The table lists the ionisation energy, electron affinity and band gap of 8 sheets that contain indium, calculated with r2SCAN+rVV10 in VASP. The structures used here come from an earlier relaxation with r2SCAN+D3(BJ).

| crystal | form | ionisation energy (eV) | electron affinity (eV) | band gap (eV) |
|---|---|---|---|---|
| Ga5InTe6 | single layer | 5.5 | 3.7 | 1.798 |
| In2TeSe | 2 layers | 5.6 | 4.2 | 1.316 |
| InSe | 2 layers | 5.7 | 3.8 | 1.831 |
| GaInSe2 | 2 layers | 5.7 | 4.2 | 1.530 |
| Ga2In4TeSe5 | single layer | 5.8 | 4.3 | 1.501 |
| InTeI | single layer | 6.1 | 4.4 | 1.650 |
| In2SeS | single layer | 6.4 | 4.3 | 2.154 |
| InS | single layer | 6.6 | 4.3 | 2.300 |

The electron affinity ranges from 3.7 eV for Ga5InTe6 to 4.4 eV for InTeI. Crystals with a higher ionisation energy tend to have a larger electron affinity as well, though not without exception. The trend does not hold for InS and InTeI. Although InS has the higher ionisation energy, 6.6 eV compared with 6.1 eV, its electron affinity of 4.3 eV is smaller than that of InTeI, 4.4 eV.